# Computed volume per atom, formation energy and density for a set of crystals of space group Imm2

Calculations with r2SCAN in VASP gave the volume per atom, formation energy and density of 9 crystals of space group Imm2, which the table reports. Not all of these crystals are necessarily possible to make. Calculations of this type cannot decide that, and some exist only on paper.

| crystal | volume per atom (Å³) | formation energy (eV/atom) | density (g/cm³) |
|---|---|---|---|
| Zn3TeSeS | 23.442 | −0.76 | 5.13 |
| Ti2VMoN2 | 11.922 | −1.06 | 6.28 |
| Zn2PbTe2Se | 31.806 | −0.48 | 5.85 |
| TaNbSb2 | 21.252 | −0.10 | 10.11 |
| GaSbTeS2 | 31.027 | −0.23 | 4.10 |
| InB2Sb3 | 22.858 | 0.31 | 6.07 |
| NaLaHf2O6 | 13.134 | −3.62 | 7.77 |
| ZrHf3NbC3N2 | 11.975 | −1.43 | 10.87 |
| In5Sb3P2 | 31.093 | −0.26 | 5.35 |

In most cases, a higher density goes with a smaller volume per atom. The tendency does not hold for Zn2PbTe2Se compared with Zn3TeSeS. Although the density of Zn2PbTe2Se is higher, at 5.85 g/cm³ against 5.13 g/cm³, its volume per atom of 31.806 Å³ is larger than the 23.442 Å³ of Zn3TeSeS. The comparison of Zn2PbTe2Se and Zn3TeSeS is decided by atomic mass. The atoms of Zn2PbTe2Se average 112.02 u, those of Zn3TeSeS 72.46 u. Divided by the volume per atom, this still gives Zn2PbTe2Se the higher density, although its volume per atom is larger.